We report here the change in volume per atom, substitution energy and distance to the site's neighbours of 9 point defects in crystals that contain magnesium. Each value comes from an r2SCAN+rVV10 calculation run in the unnamed code.

```
crystal,crystal structure,defect,change in volume (%),substitution energy (eV),mean distance to neighbours (Å)
MgGeAs2,I-42d,"P-doped, cell of 32 atoms",-0.09,1.387,2.41
MgCu2SiS4,Pmn2_1,"Ge-doped, cell of 32 atoms",0.85,1.003,2.23
Mg3ZnO4,Pm-3m,"Al-doped, cell of 64 atoms",0.50,-1.234,1.94
Mg2Zn5O7,R3m,"Y-doped, cell of 42 atoms",2.84,-0.193,2.13
MgB2,P6/mmm,"P-doped, cell of 72 atoms",1.37,-0.438,1.91
MgCu2O3,Pmmn,"N-doped, cell of 48 atoms",-0.15,3.726,1.97
Mg2InAgS4,I-42m,"Sb-doped, cell of 40 atoms",1.98,5.206,2.72
MgGeSn4O6,Pmm2,"F-doped, cell of 24 atoms",3.33,-0.582,1.89
MgZn2Hg3O6,P3m1,"Ga-doped, cell of 36 atoms",-0.08,-1.725,1.88
```

There is a general tendency for the distance to the site's neighbours to be larger in crystals whose substitution energy is higher. Not every pair follows the rule. For N-doped MgCu2O3 the substitution energy is 3.726 eV and for Ge-doped MgCu2SiS4 it is 1.003 eV, yet the distance to the site's neighbours of N-doped MgCu2O3 (1.97 Å) is smaller than that of Ge-doped MgCu2SiS4 (2.23 Å). The substitution energy ranges from -1.725 eV for Ga-doped MgZn2Hg3O6 to 5.206 eV for Sb-doped Mg2InAgS4. Defect energies here refer to neutral defects and to exchange of atoms with the pure elements.